**Crystals of space group P-3m1: density and volume per atom**

Calculations with PBE in VASP 6.6.1 gave the density and volume per atom of the 6 crystals of space group P-3m1 in this table. The mean atomic mass follows directly from the formula and is not a calculated value.

<table>
<tr><th>crystal</th><th>mean atomic mass (u)</th><th>density (g/cm³)</th><th>volume per atom (Å³)</th></tr>
<tr><td>ZrH5</td><td>16</td><td>2.3</td><td>11.57</td></tr>
<tr><td>NbSn2Te3</td><td>119</td><td>6.8</td><td>29.14</td></tr>
<tr><td>Hf2SiOF2</td><td>73</td><td>9.4</td><td>12.88</td></tr>
<tr><td>Ta2B2O</td><td>80</td><td>12.5</td><td>10.65</td></tr>
<tr><td>Ba3Br2</td><td>114</td><td>4.3</td><td>44.33</td></tr>
<tr><td>Ti2BN3</td><td>25</td><td>4.9</td><td>8.31</td></tr>
</table>

Ba3Br2 has the largest volume per atom in the table, 44.33 Å³. Ti2BN3 has the smallest volume per atom, 8.31 Å³. Crystals with a higher mean atomic mass mostly have a larger volume per atom. The tendency does not hold for NbSn2Te3 against Ba3Br2. With a mean atomic mass of 119 u against 114 u, NbSn2Te3 still has a volume per atom of 29.14 Å³, which is smaller than the 44.33 Å³ of Ba3Br2. As a rule, PBE volumes are slightly above measured ones, so PBE densities are slightly below.